## Density of states near the Fermi level and work function for a set of films that contain arsenic

Here we collect calculated values of the density of states near the Fermi level and work function for 9 films that contain arsenic. Every value comes from PBEsol calculations run in SIESTA. Note for reference: the atomic positions and cells were relaxed with PBE before these calculations were run.

```
crystal            crystal structure    film  DOS within 0.2 eV of the Fermi level (states/eV per atom)  work function (eV)
NbMoAs4(100)                    C2/m   4.2 Å                                                        1.0                4.27
CoNiAs2(11-20)                 P-3m1   7.2 Å                                                        0.6                4.87
Ru2AsP(010)                   Pmc2_1  12.9 Å                                                        0.5                3.99
BaNi2As2(100)                 I4/mmm   8.3 Å                                                        0.9                3.48
Mg2Sn2As3(11-20)                 R3m   6.1 Å                                                        0.3                4.22
La2Au2SnAs(11-20)              P-6m2   7.0 Å                                                        0.4                3.74
NbMnAs2(10-10)                 P-3m1  12.4 Å                                                        0.7                4.75
TaNbAsP(010)                    Imm2   6.8 Å                                                        0.6                4.51
TiMnSbAs(11-20)                 P3m1   3.7 Å                                                        0.5                5.04
```

We find no clear pattern linking the density of states near the Fermi level to the work function in this set. For the work function, the extremes are TiMnSbAs(11-20) (5.04 eV) and BaNi2As2(100) (3.48 eV), the former being the largest and the latter the smallest.